For 16 crystals of two elements, the table gives densities. Everything in it was computed with PBEsol+D3(BJ) in the unnamed plane-wave code. The mean atomic mass isn't a calculated result. It follows directly from the formula.

| crystal | density (g/cm³) | mean atomic mass (u) |
|---|---|---|
| LiCl (rock salt) | 2.29 | 21.20 |
| KBr (rock salt) | 2.99 | 59.50 |
| ZrSi2 (Cmcm) | 5.19 | 49.13 |
| MoS2 (P-3m1) | 5.60 | 53.36 |
| NiSi (P2_13) | 6.67 | 43.39 |
| LaSb (rock salt) | 6.71 | 130.34 |
| In3Sb (P4/mmm) | 7.75 | 116.55 |
| In2Sb (P6_3/mmc) | 7.82 | 117.13 |
| InSb3 (Fm-3m) | 8.12 | 120.03 |
| WS2 (P6_3/mmc) | 8.33 | 82.65 |
| TiPd (CsCl type) | 8.66 | 77.14 |
| PdTe2 (CdI2 type) | 8.79 | 120.54 |
| ZnNi (CsCl type) | 9.47 | 62.04 |
| TaSi2 (P6_222) | 9.47 | 79.04 |
| PbTe (CsCl type) | 9.81 | 167.40 |
| HgTe (I-4m2) | 10.74 | 164.09 |

The highest density here belongs to HgTe, at 10.74 g/cm³. The lowest density belongs to LiCl, at 2.29 g/cm³. Crystals with a higher density mostly have a higher mean atomic mass as well, though not in every case. A case that breaks the pattern is ZnNi. Its density is higher than that of LaSb (9.47 g/cm³ vs. 6.71 g/cm³), and still its mean atomic mass is lower, 62.04 u against 130.34 u for LaSb. The explanation for LaSb being less dense than ZnNi, despite its heavier atoms, is space. Each atom in LaSb takes up 32.27 Å³, compared with 10.88 Å³ in ZnNi, and density is mean atomic mass over volume per atom. The same thing happens with TaSi2 and InSb3. The density of TaSi2 is higher than that of InSb3 (9.47 g/cm³ vs. 8.12 g/cm³), yet its mean atomic mass is lower (79.04 u vs. 120.03 u). Even though its atoms are heavier, InSb3 comes out less dense than TaSi2. The reason is the volume per atom, 24.56 Å³ for InSb3 versus 13.86 Å³ for TaSi2. Since density is mean atomic mass divided by that volume, the extra room more than cancels the extra mass.